### Computed minimum direct gap, density, mean nearest-neighbour distance and formation energy for a set of crystals that contain yttrium

Listed below are 16 crystals that contain yttrium with their minimum direct gap, density, mean nearest-neighbour distance and formation energy, as obtained from LDA calculations in VASP.

| crystal | minimum direct gap (eV) | density (g/cm³) | mean nearest-neighbour distance (Å) | formation energy (eV/atom) |
|---|---|---|---|---|
| Y3In5N8 (Cmm2) | 1.19 | 7.66 | 2.3118 | -0.815 |
| Y2AlGa2N5 (R3m) | 0.79 | 6.31 | 2.1911 | -1.129 |
| YAl4GaN6 (P3m1) | 2.58 | 4.24 | 1.9136 | -1.472 |
| Y3InN4 (R-3m) | 1.33 | 6.71 | 2.3767 | -1.589 |
| Y3AlN4 (R-3m) | 0.99 | 5.79 | 2.3036 | -1.826 |
| YIn3O6 (R3) | 2.21 | 6.85 | 2.1252 | -2.418 |
| YNbSi2O8 (I-4) | 2.84 | 5.23 | 1.7315 | -3.316 |
| Lu2YGaO6 (P-6m2) | 3.18 | 7.74 | 2.0590 | -3.425 |
| YAlO3 (R32) | 4.32 | 4.93 | 1.9908 | -3.541 |
| Ba2YTaO6 (C2/m) | 3.62 | 7.35 | 2.1468 | -3.604 |
| LaYO3 (P-6m2) | 1.95 | 4.63 | 2.3043 | -3.616 |
| YScAl2O6 (I-42m) | 2.95 | 5.01 | 1.9212 | -3.657 |
| Y2HfSiO7 (Cm) | 4.74 | 5.36 | 1.8400 | -3.730 |
| LaLu2YO6 (P-3m1) | 3.15 | 7.58 | 2.1782 | -3.853 |
| LaYO3 (P2_1/m) | 4.08 | 6.46 | 2.2586 | -3.874 |
| LaYSc2O6 (P-3m1) | 3.19 | 5.01 | 2.0865 | -3.879 |

For most crystals in the table, a higher formation energy is accompanied by a smaller minimum direct gap. Against this tendency, the minimum direct gap of YAlO3 (4.32 eV) is larger than that of LaLu2YO6 (3.15 eV), even though the formation energy of YAlO3 (-3.541 eV/atom) is higher than that of LaLu2YO6 (-3.853 eV/atom).

Another exception is given by YNbSi2O8 and LaYO3 (P-6m2). Although the formation energy of YNbSi2O8 is higher than that of LaYO3 (P-6m2) (-3.316 eV/atom against -3.616 eV/atom), the minimum direct gap of YNbSi2O8 is larger (2.84 eV against 1.95 eV). When the table is divided into the 11 crystals that contain oxygen and the rest, mean values of the minimum direct gap of 3.29 eV and 1.38 eV are found.